For 12 crystals of space group Pnma that contain oxygen, the band gaps were calculated with PBE, using GPAW, and are listed in the table. The column for mean atomic mass needs no calculation, since the formula determines it.

\begin{tabular}{lrr}
\hline
crystal & band gap (eV) & mean atomic mass (u) \\
\hline
Sr2WO5 & 2.8 & 54.9 \\
La2TiO5 & 3.4 & 50.7 \\
LaVO3 & 0.0 & 47.6 \\
BaSeO4 & 3.9 & 46.7 \\
CaSnO3 & 2.3 & 41.4 \\
YCrO3 & 1.2 & 37.8 \\
ScGaO3 & 4.0 & 32.5 \\
CaGeO3 & 2.0 & 32.1 \\
YHO2 & 4.8 & 30.5 \\
CaTiO3 & 2.4 & 27.2 \\
KClO3 & 5.5 & 24.5 \\
FeHO2 & 0.5 & 22.2 \\
\hline
\end{tabular}

In this table, the band gap and the mean atomic mass show no clear relation to each other. The band gap ranges from 0.0 eV for LaVO3 to 5.5 eV for KClO3.